# Calculated mean nearest-neighbour distance, density, minimum optical phonon frequency and band gap of crystals that contain selenium

For 16 crystals that contain selenium, the table gives mean nearest-neighbour distance, density, minimum optical phonon frequency and band gap. The values come from PBE calculations run in the unnamed plane-wave code.

\begin{tabular}{lrrrr}
\hline
crystal & mean nearest-neighbour distance (Å) & density (g/cm³) & min. optical phonon at Γ (cm⁻¹) & band gap (eV) \\
\hline
MgZnSe2 (R3m) & 2.510 & 4.07 & 53.8 & 1.547 \\
ZnCdSeS (Pmm2) & 2.462 & 4.86 & 60.3 & 0.888 \\
Zr3TiSe8 (Amm2) & 2.575 & 4.45 & -60.8 & 0.525 \\
Ge2Se3S (C2) & 2.331 & 4.00 & 48.0 & 1.747 \\
HgPb2TeSe2 (Immm) & 3.056 & 8.36 & 16.9 & 0.000 \\
Mg4Se3O (R3m) & 2.363 & 3.16 & -82.5 & 1.423 \\
Li2Se (antifluorite) & 2.601 & 2.85 & 271.4 & 2.981 \\
WSe3 (P6/mmm) & 2.477 & 5.33 & -91.0 & 0.000 \\
TaWSe8 (P422) & 2.641 & 7.18 & -88.3 & 0.000 \\
In4CdAs4Se (R3m) & 2.663 & 5.32 & 28.7 & 0.000 \\
Li3PSe2S2 (Fmm2) & 2.270 & 2.61 & 59.9 & 1.798 \\
GaAgTeSe (P4/mmm) & 2.856 & 6.84 & -72.8 & 0.000 \\
Sc4Se3S (Pm-3m) & 2.708 & 4.69 & 53.4 & 0.000 \\
LiIn2CuSe4 (I-4) & 2.511 & 4.89 & 58.3 & 0.402 \\
CdHg3SeS3 (Amm2) & 2.595 & 6.69 & 22.1 & 0.000 \\
Zr4SeS7 (R3m) & 2.585 & 3.80 & 55.1 & 0.386 \\
\hline
\end{tabular}

On the whole, band gap runs against density: where the density is higher, the band gap tends to be smaller. Compare ZnCdSeS with Zr4SeS7. ZnCdSeS has the higher density, 4.86 g/cm³ against 3.80 g/cm³, and still its band gap of 0.888 eV is larger than the 0.386 eV of Zr4SeS7. Phonon frequencies are listed below, with imaginary frequencies shown as negative values. A structure with any of these is not stable in the form given.